Table of elastic constant C11 and volume per atom for crystals that contain phosphorus

For 7 crystals that contain phosphorus, the elastic constant C11 and volume per atom were calculated with PET-OMat-S, using UPET, and are summarised in the table.

```
crystal    structure  C11 (GPa)  volume per atom (Å³)
In4As3P        I-42m       74.6                  28.8
NbP           I4_1md      312.4                  16.2
InB4PN4          R3m      403.4                   8.7
MgGeP2         I-42d      100.4                  22.6
NbCrW2AsP       P4mm      343.3                  15.1
Mn2Cu2AsP       P4mm      149.9                  13.1
BaSrPt2P2      P-3m1      144.6                  23.5
```

The elastic constant C11 and the volume per atom tend to move in opposite directions, a higher elastic constant C11 usually being accompanied by a smaller volume per atom. One departure from this is found for NbP compared with Mn2Cu2AsP. The elastic constant C11 is higher for NbP (312.4 GPa against 149.9 GPa), but the volume per atom is larger (16.2 Å³ against 13.1 Å³). For InB4PN4, an elastic constant C11 of 403.4 GPa is obtained, the highest in the table. The lowest, 74.6 GPa, is obtained for In4As3P.